### Density and mean nearest-neighbour distance of crystals of space group P4/mmm

The 7 crystals of space group P4/mmm in the table below were treated with PBEsol in VASP 6.6.1, and their calculated density and mean nearest-neighbour distance are listed. The column for mean atomic mass requires no calculation, since it is fixed by the formula of each crystal.

```
crystal      density (g/cm³)  mean nearest-neighbour distance (Å)  mean atomic mass (u)
Ca2MnCoO6                4.7                                 2.00                  29.0
Al5Ni3                   5.1                                 2.53                  38.9
Sr3Hf2NbO9               7.0                                 2.20                  57.1
Cs4TiSnCl12              3.5                                 2.67                  62.4
ScPb2AsO6                8.4                                 2.07                  63.0
La2TiAlSe6               5.9                                 2.64                  82.6
LiPb                     8.2                                 3.04                 107.1
```

Crystals with a higher mean atomic mass generally have a larger mean nearest-neighbour distance as well. ScPb2AsO6 and Al5Ni3 depart from this pattern: with 63.0 u against 38.9 u, ScPb2AsO6 has the higher mean atomic mass, yet its mean nearest-neighbour distance of 2.07 Å is smaller than the 2.53 Å found for Al5Ni3. LiPb shows the largest mean nearest-neighbour distance (3.04 Å) and Ca2MnCoO6 the smallest (2.00 Å). With mean atomic masses of 62.4 u and 63.0 u, Cs4TiSnCl12 and ScPb2AsO6 are nearly matched, but the mean nearest-neighbour distance of Cs4TiSnCl12 is 2.67 Å and that of ScPb2AsO6 is 2.07 Å.